### Calculated mean nearest-neighbour distance and density for crystals that contain aluminium

We calculated the mean nearest-neighbour distance and density of 18 crystals that contain aluminium with PBE, using SIESTA. The results are collected in the table.

| crystal | structure | mean nearest-neighbour distance (Å) | density (g/cm³) |
|---|---|---|---|
| AlGaIn2Sb4 | R3m | 2.75 | 5.0 |
| Al3CoNi2 | P4/mmm | 2.49 | 6.0 |
| ScAl2BSb4 | P3m1 | 2.58 | 4.3 |
| AlBSb2 | P-4m2 | 2.45 | 4.8 |
| La3AlC | Pm-3m | 2.83 | 5.3 |
| AlAgPt2W12 | P2/m | 2.58 | 17.7 |
| Al7Co4Ir | Pmmm | 2.43 | 5.7 |
| Al2SnPbO6 | Pmm2 | 1.97 | 4.2 |
| NbAl4Mo | F222 | 2.70 | 5.1 |
| Al2O3 | R-3c | 1.88 | 3.8 |
| Al5GaAs3P3 | Cm | 2.42 | 3.2 |
| AlAgSe2 | I-42d | 2.49 | 4.8 |
| AlCuSn | I4mm | 2.73 | 6.3 |
| LiAlO2 | P3m1 | 1.79 | 2.7 |
| Al4AsN3 | Amm2 | 1.99 | 3.5 |
| AlCu | P4/mmm | 2.63 | 5.5 |
| AlInP2 | R-3m | 2.62 | 4.4 |
| Hf3Ti3Al2Pt | Amm2 | 2.76 | 9.1 |

There was a general trend in the table for the density to be higher when the mean nearest-neighbour distance was larger. The trend did not hold for La3AlC and AlAgPt2W12: La3AlC had the larger mean nearest-neighbour distance (2.83 Å, against 2.58 Å for AlAgPt2W12), but its density, 5.3 g/cm³, was lower than that of AlAgPt2W12, 17.7 g/cm³. We saw the same kind of deviation for AlInP2 and Al7Co4Ir. Here AlInP2 showed the larger mean nearest-neighbour distance (2.62 Å, compared with 2.43 Å for Al7Co4Ir), but the density computed for AlInP2, 4.4 g/cm³, was lower than the 5.7 g/cm³ computed for Al7Co4Ir. A similar mean nearest-neighbour distance did not mean a similar density: AlAgPt2W12 had 2.58 Å and 17.7 g/cm³, AlInP2 had 2.62 Å and 4.4 g/cm³. The density was highest for AlAgPt2W12 (17.7 g/cm³) and lowest for LiAlO2 (2.7 g/cm³).